The table lists the maximum shift of a host atom and defect formation energy of 6 nitrogen interstitials. All values were calculated with PET-OMat-S in UPET 0.3.1.

| crystal | crystal structure | defect | max. shift of a host atom (Å) | defect formation energy (eV) |
|---|---|---|---|---|
| Ga2InN3 | P3m1 | N interstitial, cell of 25 atoms | 0.8 | 3.636 |
| Si3N4 | I-43d | N interstitial, cell of 29 atoms | 0.6 | 6.571 |
| Sc2BC2 | I4/mmm | N interstitial, −0.75% biaxial strain in the (001) plane, cell of 26 atoms | 0.7 | 0.014 |
| ScAlGaN3 | P3m1 | N interstitial, cell of 37 atoms | 0.8 | 2.523 |
| Zr3Ti2N5 | R-3m | N interstitial, cell of 41 atoms | 0.7 | 3.389 |
| Ta2NbAl9 | C2/m | N interstitial, cell of 37 atoms | 0.2 | 0.592 |

No clear tendency connects the maximum shift of a host atom with the defect formation energy in these crystals. We treat neutral defects only. The energies assume exchange of atoms with the pure elements.